We compute the volume per atom, density and formation energy of 9 crystals that contain antimony with LDA, using CP2K, and collect the results in the table. The column for mean atomic mass follows directly from each formula and involves no calculation of the crystal.

| crystal | structure | mean atomic mass (u) | volume per atom (Å³) | density (g/cm³) | formation energy (eV/atom) |
|---|---|---|---|---|---|
| Al3B3SbN5 | Amm2 | 25 | 12.1 | 3.483 | -0.570 |
| Zn3GaNi3Sb | Amm2 | 70 | 13.2 | 8.897 | -0.053 |
| GaSb3N4 | P-43m | 61 | 16.5 | 6.181 | 0.558 |
| FeCoSb4 | Fdd2 | 100 | 19.4 | 8.577 | -0.067 |
| AlB3Sb4 | P-6m2 | 68 | 21.9 | 5.176 | 0.994 |
| Al3GaSb2As2 | P3m1 | 68 | 25.2 | 4.479 | -0.273 |
| Zn2SiGeSb4 | Pc | 90 | 26.8 | 5.557 | 0.047 |
| BiSb3Te2Se4 | Cm | 115 | 27.9 | 6.825 | -0.222 |
| Tl2BiSb | P4/mmm | 185 | 28.7 | 10.709 | 0.042 |

Tl2BiSb shows the largest volume per atom in the table (28.7 Å³), while Al3B3SbN5 shows the smallest (12.1 Å³). Where the mean atomic mass is higher, the volume per atom is usually larger too. An exception is FeCoSb4, whose mean atomic mass of 100 u is higher than that of Al3GaSb2As2 (68 u), while its volume per atom, 19.4 Å³, is smaller than that of Al3GaSb2As2, 25.2 Å³.